**Table of Debye temperature, bulk modulus, net spin moment per atom and mean nearest-neighbour distance for crystals that contain europium**

Below are Debye temperature, bulk modulus, net spin moment per atom and mean nearest-neighbour distance of 10 crystals that contain europium. All values were calculated with PBE using the unnamed code.

| crystal | elastic Debye temperature (K) | bulk modulus (GPa) | net moment per atom (μB) | mean nearest-neighbour distance (Å) |
|---|---|---|---|---|
| Eu3CoO4 (Pm-3m) | 355 | 108 | 2.759 | 2.456 |
| EuO (rock salt) | 354 | 97 | 3.475 | 2.531 |
| Eu3CdO4 (Pm-3m) | 321 | 95 | 2.571 | 2.520 |
| SrEu3O4 (Pm-3m) | 368 | 92 | 2.618 | 2.549 |
| BaEu3O4 (Pm-3m) | 330 | 86 | 2.621 | 2.606 |
| BaEuO2 (P4/mmm) | 314 | 78 | 1.749 | 2.673 |
| Ba3EuO4 (Pm-3m) | 301 | 73 | 0.875 | 2.735 |
| Eu2TeS (P4/mmm) | 225 | 40 | 3.494 | 3.118 |
| Eu3Te2S (P-3m1) | 212 | 38 | 3.497 | 3.116 |
| CaEu (WC type) | 140 | 15 | 3.761 | 3.885 |

The bulk modulus is highest for Eu3CoO4 at 108 GPa and lowest for CaEu at 15 GPa. The mean nearest-neighbour distance and the bulk modulus tend to move in opposite directions across the table. Compare EuO with Eu3CdO4: mean nearest-neighbour distance 2.531 Å and 2.520 Å, bulk modulus 97 GPa and 95 GPa. Here the larger mean nearest-neighbour distance comes with the higher bulk modulus. Mean bulk modulus: 90 GPa for the 7 entries that contain oxygen, 31 GPa for the rest.